### Calculated band gap and effective electron mass of crystals of space group C2/m

The values in this table come from TPSS calculations in VASP and cover the band gap and effective electron mass of 7 crystals of space group C2/m. Before these calculations, we relax all crystal structures with PBEsol.

```json
[
  {"crystal": "AgSbO2", "band gap (eV)": 1.7, "electron mass (mₑ)": 0.72},
  {"crystal": "Ba2TaBiO6", "band gap (eV)": 2.5, "electron mass (mₑ)": 0.48},
  {"crystal": "MgSiO3", "band gap (eV)": 4.7, "electron mass (mₑ)": 0.42},
  {"crystal": "AgBiO2", "band gap (eV)": 1.2, "electron mass (mₑ)": 0.37},
  {"crystal": "MgGeO3", "band gap (eV)": 3.0, "electron mass (mₑ)": 0.34},
  {"crystal": "Rb2LuYMg8Sb8", "band gap (eV)": 0.4, "electron mass (mₑ)": 0.28},
  {"crystal": "In2Ge2O7", "band gap (eV)": 2.2, "electron mass (mₑ)": 0.24}
]
```

We find no clear link between the band gap and the effective electron mass in this set. The band gap ranges from 0.4 eV for Rb2LuYMg8Sb8 to 4.7 eV for MgSiO3.